Ionisation energy and electron affinity of films with (001) faces

Below are the ionisation energy and electron affinity of 10 films with (001) faces. They were calculated with PBEsol. The program was CP2K 2026.2. Before these calculations, the structures were relaxed with another method. That method was r2SCAN.

```
crystal       crystal structure              film  ionisation energy (eV)  electron affinity (eV)
YSc2N3(001)                Cmcm            11.7 Å                     3.4                    3.28
Li4PH(001)               I4_1/a            15.1 Å                     3.4                    2.12
SiGe2(001)                 C2/c  16.2 Å, H-capped                     4.0                    3.31
BaO2(001)                I4/mmm            10.1 Å                     4.4                    2.19
OsS2(001)                  Pa-3            11.2 Å                     4.8                    4.30
HfTe2(001)                Fd-3m            11.3 Å                     5.1                    5.08
LuAgSe2(001)         P2_12_12_1            20.1 Å                     5.7                    4.52
AuO(001)                   C2/c             5.1 Å                     6.2                    5.99
YNbO4(001)                 P2/c             7.9 Å                     7.3                    3.77
CaMoO4(001)              I4_1/a            11.3 Å                     7.6                    4.30
```

The 4 crystals that contain oxygen have a mean ionisation energy of 6.4 eV. The remaining crystals have a mean of 4.4 eV. Crystals with a higher ionisation energy mostly have a larger electron affinity as well. Compare YNbO4(001) with HfTe2(001). The ionisation energy is higher for YNbO4(001) (7.3 eV against 5.1 eV). The electron affinity is smaller for YNbO4(001) (3.77 eV against 5.08 eV). This runs against the tendency.